## Data on crystals of space group Pm that contain arsenic: volume per atom, minimum optical phonon frequency and band gap

For 8 crystals of space group Pm that contain arsenic, the volume per atom, minimum optical phonon frequency and band gap were calculated with r2SCAN using the unnamed plane-wave code, and the results are given below.

```
crystal      volume per atom (Å³)  min. optical phonon at Γ (cm⁻¹)  band gap (eV)
AlInBiAs                   30.059                            32.63          0.000
In4SbAsP2                  28.731                            35.41          0.000
In2AsP                     27.090                            42.94          0.480
AlInSbAs                   28.709                            45.40          0.517
Ga4SbAsP2                  22.916                            49.32          0.326
Al3Ga2InAs6                23.702                            50.18          1.359
Ga7BAs8                    21.423                            63.01          0.786
Al4SbAsP2                  23.192                            64.16          0.920
```

- Across the table, the band gap tends to be larger in crystals whose minimum optical phonon frequency is higher.
- The tendency does not hold for Ga4SbAsP2 and In2AsP. Although the minimum optical phonon frequency of Ga4SbAsP2, 49.32 cm⁻¹, is higher than that of In2AsP, 42.94 cm⁻¹, its band gap of 0.326 eV is smaller than the 0.480 eV of In2AsP.
- At nearly equal minimum optical phonon frequency, 49.32 cm⁻¹ for Ga4SbAsP2 and 50.18 cm⁻¹ for Al3Ga2InAs6, the two crystals differ clearly in band gap, with 0.326 eV and 1.359 eV.
- Splitting the table gives a mean band gap of 0.824 eV for the 3 crystals that contain gallium and 0.383 eV for all others.
- Down one group, the band gap falls at each step: Al4SbAsP2 0.920 eV, Ga4SbAsP2 0.326 eV, In4SbAsP2 0.000 eV.

The calculations do not settle which of these crystals can actually be made. Some of them exist only on paper.